The table below lists the maximum zone-centre phonon frequency without LO shift, lattice parameter c, Debye temperature and elastic constant C11 of 9 crystals of the WC type, calculated with r2SCAN in the unnamed plane-wave code.

| crystal | max. phonon at Γ, no LO shift (cm⁻¹) | c (Å) | elastic Debye temperature (K) | C11 (GPa) |
|---|---|---|---|---|
| AuRu | 201 | 4.64 | 254.4 | 327 |
| CuIr | 244 | 4.29 | 337.6 | 451 |
| WN | 477 | 2.89 | 516.0 | 684 |
| TaN | 548 | 2.88 | 617.6 | 681 |
| WC | 619 | 2.84 | 656.6 | 737 |
| MoN | 502 | 2.84 | 682.7 | 635 |
| NbN | 534 | 2.88 | 783.5 | 599 |
| MoC | 602 | 2.82 | 820.6 | 650 |
| VN | 601 | 2.63 | 1067.9 | 672 |

Ordering the crystals by Debye temperature shows that the lattice parameter c mostly runs the other way. Those with a higher Debye temperature usually have a smaller lattice parameter c. Against this tendency, NbN has a higher Debye temperature than WC (783.5 K and 656.6 K) but a larger lattice parameter c (2.88 Å and 2.84 Å).

For the rest of the table the mean Debye temperature is 517.3 K, whereas for the 5 crystals that contain nitrogen it is 733.5 K. Descending one group of the periodic table in the series VN 1067.9 K, NbN 783.5 K, TaN 617.6 K, the Debye temperature decreases at every step. The crystals VN and AuRu mark the two ends of the range in Debye temperature, with 1067.9 K and 254.4 K, respectively.